# Crystals of space group P3m1: band gaps

The table lists the band gaps of 7 crystals of space group P3m1, calculated with PBE+D3 in CP2K. All structures had been relaxed with r2SCAN+D3(BJ) first. The column of mean atomic mass is taken from the formula alone.

| crystal | mean atomic mass (u) | band gap (eV) |
|---|---|---|
| Al3B5Sb8 | 69.3 | 0.000 |
| Al3B5As8 | 45.9 | 0.000 |
| Al3B5P8 | 23.9 | 0.000 |
| Ga2In2TeSe3 | 91.7 | 0.286 |
| Sn3Se4S2 | 81.8 | 0.639 |
| Al4Se3S | 47.1 | 1.175 |
| CuI | 95.2 | 1.754 |

Broadly, mean atomic mass and band gap rise together, so a higher mean atomic mass usually means a larger band gap. Ga2In2TeSe3 goes against this: its mean atomic mass is higher than that of Al4Se3S (91.7 u against 47.1 u), yet its band gap is smaller (0.286 eV against 1.175 eV). The 3 crystals that contain boron average 0.000 eV in band gap, the others 0.964 eV.